For 11 crystals that contain tin, the mean nearest-neighbour distance, effective hole mass and density were calculated with LAK, using VASP. The values are given in the table below.

```
crystal,mean nearest-neighbour distance (Å),hole mass (mₑ),density (g/cm³)
CsRbSn2Br6 (P4/mmm),3.1669,0.10,3.8
Cs4SnPb3Br12 (Im-3m),3.2140,0.18,4.4
TaSn2BiO6 (R-3),2.1134,0.60,7.7
Ti2SnPb3O9 (Cm),2.0501,0.71,8.1
Sn2O3 (P2_1/c),2.0881,1.42,6.6
SiGeSn2O8 (Imm2),1.8618,1.44,6.1
HfSnO4 (P-42_1m),2.0756,1.75,8.0
Ag2WSnO6 (R-3),2.0548,2.02,8.3
RbKSn8P6O24 (R3),1.7200,2.09,3.9
Sc2ZnSnN4 (Pm),2.0743,2.37,4.7
RbSn4P3O12 (F-43c),1.7289,2.40,3.9
```

For most entries, a larger effective hole mass is accompanied by a smaller mean nearest-neighbour distance. An exception is found in HfSnO4 and Ti2SnPb3O9: HfSnO4 has the larger effective hole mass of the two (1.75 mₑ against 0.71 mₑ), yet its mean nearest-neighbour distance is larger than that of Ti2SnPb3O9 (2.0756 Å against 2.0501 Å).

The calculations do not establish that every crystal listed can be made. Some are hypothetical and exist only on paper.